For 13 point defects in crystals that contain carbon, change in volume per atom and distance to the site's neighbours were calculated with PBE, using VASP 6.6.1. The results are collected below.

```json
[
  {"crystal": "LaNiC2", "crystal structure": "Amm2", "defect": "Si-doped, cell of 32 atoms", "change in volume (%)": 3.84, "mean distance to neighbours (Å)": 1.763},
  {"crystal": "SnC", "crystal structure": "rock salt", "defect": "Ga-doped, cell of 32 atoms", "change in volume (%)": -1.32, "mean distance to neighbours (Å)": 2.368},
  {"crystal": "HfNbC2", "crystal structure": "Pmmm", "defect": "Zr-doped, +0.8% biaxial strain in the (100) plane, cell of 32 atoms", "change in volume (%)": 0.13, "mean distance to neighbours (Å)": 2.303},
  {"crystal": "Si5Ge3SnC3", "crystal structure": "P3m1", "defect": "6.67% Al", "change in volume (%)": 0.19, "mean distance to neighbours (Å)": 1.974},
  {"crystal": "SiC", "crystal structure": "R3m", "defect": "4.17% In", "change in volume (%)": 2.07, "mean distance to neighbours (Å)": 2.149},
  {"crystal": "Si3GeSnC3", "crystal structure": "Cm", "defect": "8.33% P", "change in volume (%)": 0.05, "mean distance to neighbours (Å)": 1.868},
  {"crystal": "Si5Ge4C", "crystal structure": "I-4m2", "defect": "20% Ga", "change in volume (%)": 1.62, "mean distance to neighbours (Å)": 2.494},
  {"crystal": "HfSiC2", "crystal structure": "P3m1", "defect": "5.56% P", "change in volume (%)": 3.01, "mean distance to neighbours (Å)": 2.369},
  {"crystal": "Zr2CN", "crystal structure": "R-3m", "defect": "7.14% Hf", "change in volume (%)": -0.28, "mean distance to neighbours (Å)": 2.304},
  {"crystal": "TaSi3C4", "crystal structure": "P3m1", "defect": "Ga-doped, cell of 32 atoms", "change in volume (%)": 1.25, "mean distance to neighbours (Å)": 2.033},
  {"crystal": "TiSi2C3", "crystal structure": "P6_3mc", "defect": "16.7% N", "change in volume (%)": -1.30, "mean distance to neighbours (Å)": 1.948},
  {"crystal": "HfC", "crystal structure": "rock salt", "defect": "Cl-doped, cell of 32 atoms", "change in volume (%)": 2.48, "mean distance to neighbours (Å)": 2.512},
  {"crystal": "Nb2GaC", "crystal structure": "P6_3/mmc", "defect": "B-doped, cell of 32 atoms", "change in volume (%)": 0.50, "mean distance to neighbours (Å)": 2.218}
]
```

At 2.512 Å, the distance to the site's neighbours of Cl-doped HfC is the largest in the table. At 1.763 Å, that of Si-doped LaNiC2 is the smallest. Knowing the distance to the site's neighbours of a crystal in this table says little about its change in volume per atom.